Calculated ionisation energy and mean nearest-neighbour distance of films with (001) faces

Here we look at 12 films with (001) faces. For each one, the table gives the ionisation energy and mean nearest-neighbour distance, calculated with PBEsol using VASP 6.6.1.

| crystal | crystal structure | film | ionisation energy (eV) | mean nearest-neighbour distance (Å) |
|---|---|---|---|---|
| RbCl(001) | rock salt | 19.6 Å | 6.1 | 3.2558 |
| YN(001) | – | 15 Å, Y at the surface | 3.3 | 2.3618 |
| Cu4Au2S3(001) | – | 8 Å, Au at the surface | 4.8 | 2.2531 |
| ZnO(001) | rock salt | 8.5 Å | 5.2 | 2.1228 |
| Mg2ZnCdO4(001) | – | 12 Å, Cd at the surface | 4.5 | 2.1020 |
| HfSO(001) | P2_13 | 5.6 Å | 5.7 | 2.0920 |
| ScGaO3(001) | Pnma | 10.0 Å | 6.4 | 1.9699 |
| LiScO2(001) | P4_12_12 | 4.9 Å | 4.9 | 1.8959 |
| LiGaO2(001) | P4_12_12 | 9.6 Å | 6.4 | 1.8345 |
| NiWO4(001) | P2/c | 4.9 Å | 6.5 | 1.8236 |
| MgGeO3(001) | C2/c | 10.2 Å | 6.4 | 1.7934 |
| BeO(001) | P4_2/mnm | 4.0 Å | 6.7 | 1.5771 |

The ionisation energy runs from 3.3 eV for YN(001) up to 6.7 eV for BeO(001). There is a tendency here: a larger mean nearest-neighbour distance usually goes along with a lower ionisation energy. RbCl(001) and Mg2ZnCdO4(001) go against this. With 3.2558 Å, RbCl(001) has the larger mean nearest-neighbour distance (for Mg2ZnCdO4(001) it is 2.1020 Å), but the ionisation energy of RbCl(001), 6.1 eV, is higher than that of Mg2ZnCdO4(001), 4.5 eV. The crystals that contain oxygen, 9 in all, have a mean ionisation energy of 5.9 eV, while the other crystals have a mean of 4.7 eV.